Using VASP 6.6.1 with PBEsol, we computed the transverse speed of sound, Poisson's ratio, Young's modulus and Fermi velocity of 8 crystals that contain copper, and the table reports the results.

<table>
<tr><th>crystal</th><th>transverse speed of sound (km/s)</th><th>Poisson's ratio</th><th>Young's modulus (GPa)</th><th>mean Fermi velocity (×10⁵ m/s)</th></tr>
<tr><td>InCuPb2 (P4/mmm)</td><td>0.961</td><td>0.4208</td><td>27</td><td>9.7</td></tr>
<tr><td>BeCuS2 (P-4m2)</td><td>3.117</td><td>0.3317</td><td>95</td><td>3.1</td></tr>
<tr><td>AlCuAg (Imm2)</td><td>2.203</td><td>0.3666</td><td>103</td><td>11.0</td></tr>
<tr><td>AlNiCu2 (P2/m)</td><td>2.541</td><td>0.3646</td><td>133</td><td>5.5</td></tr>
<tr><td>HfInCu2 (Heusler)</td><td>2.247</td><td>0.3216</td><td>148</td><td>7.4</td></tr>
<tr><td>NbCu (P4/mmm)</td><td>2.562</td><td>0.3554</td><td>158</td><td>5.4</td></tr>
<tr><td>AlCoCu (P3m1)</td><td>2.940</td><td>0.3226</td><td>158</td><td>2.6</td></tr>
<tr><td>Co2CuAg (P-6m2)</td><td>2.591</td><td>0.3313</td><td>173</td><td>3.1</td></tr>
</table>

The Fermi velocity ranges from 2.6 ×10⁵ m/s for AlCoCu to 11.0 ×10⁵ m/s for AlCuAg. The transverse speed of sound and the Fermi velocity broadly move in opposite directions: a higher transverse speed of sound usually goes with a lower Fermi velocity. BeCuS2 runs against this trend. Its transverse speed of sound is higher than that of AlCoCu (3.117 km/s against 2.940 km/s), yet its Fermi velocity is higher (3.1 ×10⁵ m/s against 2.6 ×10⁵ m/s). With almost equal transverse speeds of sound (2.203 km/s for AlCuAg, 2.247 km/s for HfInCu2), the two crystals still differ distinctly in Fermi velocity: 11.0 ×10⁵ m/s against 7.4 ×10⁵ m/s.